**Films that contain copper: mean nearest-neighbour distance and surface energy**

The table below lists mean nearest-neighbour distance and surface energy for 10 films that contain copper, all calculated with MACE-MPA-0+D3(BJ) in MACE.

```
crystal         crystal structure    film  mean nearest-neighbour distance (Å)  surface energy (J/m²)
ScAlCu2O4(010)               C2/m   4.5 Å                               1.8515                   1.44
CuRhO2(10-10)                R-3m   4.5 Å                               1.8412                   1.32
CsCuO(100)                   Cmcm  11.8 Å                               2.2015                   0.35
Cu2O(111)                   Pn-3m   9.8 Å                               1.8474                   1.18
CuBiSeO(100)               P4/nmm   7.9 Å                               2.3003                   0.76
Cu2GeSe3(010)                  Cc  11.9 Å                               2.3728                   0.64
InCuO2(11-20)            P6_3/mmc   8.3 Å                               1.9165                   1.13
AlInCu2O4(010)               C2/m   6.1 Å                               1.8755                   1.08
CuInS2(110)                 I-42d   5.9 Å                               2.2982                   0.68
RbKCu2O4(010)                Amm2   9.4 Å                               2.0482                   0.39
```

Crystals with a larger mean nearest-neighbour distance tend to have a lower surface energy. CuBiSeO(100) runs against this tendency: its mean nearest-neighbour distance of 2.3003 Å is larger than that of RbKCu2O4(010) (2.0482 Å), yet its surface energy, 0.76 J/m², is higher than the 0.39 J/m² of RbKCu2O4(010). In this set the mean nearest-neighbour distance is largest for Cu2GeSe3(010) (2.3728 Å) and smallest for CuRhO2(10-10) (1.8412 Å).